Results for crystals that contain phosphorus: volume per atom and density of states near the Fermi level

We calculated the volume per atom and density of states near the Fermi level of 19 crystals that contain phosphorus with optB88-vdW, using CP2K 2026.2, and the results are given below.

| crystal | structure | volume per atom (Å³) | DOS within 0.2 eV of the Fermi level (states/eV per atom) |
|---|---|---|---|
| NbPF | P-6m2 | 16.033 | 0.43 |
| Ga2PN | P3m1 | 16.332 | 0.09 |
| Cd3P2 | Pn-3m | 24.991 | 0.16 |
| HfMoP2 | P-3m1 | 16.343 | 0.44 |
| AlBP2 | C2/m | 14.905 | 0.28 |
| SrP6 | Pm-3m | 29.408 | 0.41 |
| TaNb2P3 | Amm2 | 16.253 | 0.25 |
| MoP | WC type | 14.737 | 0.41 |
| In4P3Cl3 | P-1 | 25.762 | 0.39 |
| TaP | WC type | 16.043 | 0.15 |
| GaBSbP | R3m | 19.519 | 0.37 |
| GaP | WC type | 18.421 | 0.43 |
| Zn3TlAs2P | P-6m2 | 22.927 | 0.48 |
| TaNbP2 | P4/mmm | 16.439 | 0.74 |
| NbP | WC type | 16.310 | 0.31 |
| InSnPBr | R3m | 28.369 | 0.46 |
| Fe3NiP4 | Pm | 11.777 | 0.37 |
| Al4Sb2PN | R3m | 22.507 | 0.14 |
| ScInPI | P4mm | 30.732 | 0.08 |

We saw no clear link between the density of states near the Fermi level and the volume per atom of these crystals. The density of states near the Fermi level ranged from 0.08 states/eV per atom for ScInPI to 0.74 states/eV per atom for TaNbP2.